# A comparison of density and volume per atom among elemental crystals

The table below lists the density and volume per atom of 17 elemental crystals, calculated with r2SCAN in the unnamed plane-wave code.

```
crystal  structure  density (g/cm³)  volume per atom (Å³)
Mg           Pm-3m              1.5                 26.83
As             fcc              6.5                 19.11
Ge             bcc              6.4                 18.76
Sn          I4/mmm              7.3                 27.14
Na             fcc              1.0                 37.98
Sc          P6/mmm              3.0                 24.73
Be          P3_121              1.9                  7.80
Tl            Fmmm             10.9                 31.22
Be          I4/mmm              1.9                  7.82
Y         P6_3/mmc              4.4                 33.36
Ni          P6/mmm              9.1                 10.71
Cr            Fmmm              7.3                 11.80
O             P2/c              2.2                 12.12
Ag            R-3m             10.4                 17.25
Rb            Cmcm              1.5                 95.31
Hg             fcc             12.3                 27.15
Tl          I4/mmm             11.4                 29.82
```

We see no consistent pattern linking density to volume per atom among these crystals. It helps to recall that density is mean atomic mass divided by volume per atom. In units of u and Å³ this ratio is multiplied by 1.6605 to obtain g/cm³.